Maximum shift of a host atom and outward shift of the neighbours for point defects in crystals that contain tellurium

Below are the maximum shift of a host atom and outward shift of the neighbours of 10 point defects in crystals that contain tellurium, each obtained from a PET-OMAD-S calculation in UPET 0.3.1.

```
crystal     crystal structure                                                       defect  max. shift of a host atom (Å)  mean outward shift of neighbours (Å)
Zn6Te5Se                 P31m                   Te vacancy (site 1 of 2), cell of 35 atoms                          0.792                                -0.356
Zn6TeSeS4                P3m1                    S vacancy (site 1 of 4), cell of 35 atoms                          0.597                                -0.350
GaInCu2Te4                I-4                                 In vacancy, cell of 31 atoms                          0.288                                -0.284
Ir3Te4Se4                 P-1            Ir-on-Te antisite (site 2 of 2), cell of 33 atoms                          0.333                                -0.107
Sn2PbTe2Se               P3m1                  Sn vacancy (next to 6 Te), cell of 23 atoms                          0.181                                -0.047
BiSbTeSe2                   –  Se vacancy (next to 1 Bi and 2 Sb), sheet, cell of 19 atoms                          0.163                                -0.044
Pt2TeSe3                    –     Te-on-Se antisite (site 1 of 3), sheet, cell of 24 atoms                          0.069                                 0.021
Pb3TeSe2                 Immm            Se-on-Pb antisite (site 1 of 2), cell of 30 atoms                          0.316                                 0.024
Mg3TeC                  Pm-3m                                  C vacancy, cell of 34 atoms                          0.091                                 0.078
CdPbTe2                  R-3m                          Pb-on-Cd antisite, cell of 28 atoms                          0.157                                 0.141
```

Range of the outward shift of the neighbours: from -0.356 Å for the Te vacancy in Zn6Te5Se to 0.141 Å for the Pb-on-Cd antisite in CdPbTe2. Where the maximum shift of a host atom is larger, the outward shift of the neighbours is usually smaller. Compare the Se-on-Pb antisite in Pb3TeSe2 and the Sn vacancy in Sn2PbTe2Se: maximum shift of a host atom 0.316 Å against 0.181 Å, outward shift of the neighbours 0.024 Å against -0.047 Å. Despite the larger maximum shift of a host atom, the Se-on-Pb antisite in Pb3TeSe2 has the larger outward shift of the neighbours. The mean outward shift of the neighbours is 0.039 Å among the 3 crystals that contain lead and -0.149 Å among the others.